The table lists elastic constant C12, static permittivity, effective electron mass and mean nearest-neighbour distance for 11 crystals of space group P-4m2, all computed with PBEsol in VASP. Some of these crystals exist only on paper, and calculations of this kind can't show which of them can be made.

```
crystal     C12 (GPa)  static relative permittivity  electron mass (mₑ)  mean nearest-neighbour distance (Å)
KYMgN2           62.3                            13               0.320                               2.3989
YInN2            69.8                            12               0.213                               2.2019
KMgScN2          60.2                            12               0.399                               2.2952
Ba2CdSe2F2       25.6                            12               0.288                               2.6392
Sc2AlInN4        83.1                            12               0.308                               2.0388
ScAlN2           65.9                            11               0.615                               1.9672
GaBN2            60.9                            11               0.459                               1.7030
Zn2SeS           33.8                            10               0.129                               2.3605
MgZnTe2          21.8                            10               0.127                               2.6803
GaAlN2           51.5                             9               0.253                               1.9083
CsKMgTe2         14.7                             8               0.248                               3.1786
```

At 83.1 GPa, the elastic constant C12 of Sc2AlInN4 is the highest here. The elastic constant C12 of CsKMgTe2, 14.7 GPa, is the lowest. Where the mean nearest-neighbour distance is larger, the elastic constant C12 is mostly lower.

An exception: KYMgN2 has a larger mean nearest-neighbour distance than GaAlN2 (2.3989 Å, 1.9083 Å), and still its elastic constant C12 is higher (62.3 GPa, 51.5 GPa). A further case is YInN2, whose mean nearest-neighbour distance of 2.2019 Å is larger than the 1.7030 Å of GaBN2, even though its elastic constant C12 of 69.8 GPa is higher than the 60.9 GPa of GaBN2. Mean elastic constant C12: 64.8 GPa for the 7 crystals that contain nitrogen, 24.0 GPa for the others. KYMgN2 and Zn2SeS have nearly the same mean nearest-neighbour distance (2.3989 Å, 2.3605 Å) but clearly different elastic constant C12: 62.3 GPa vs 33.8 GPa.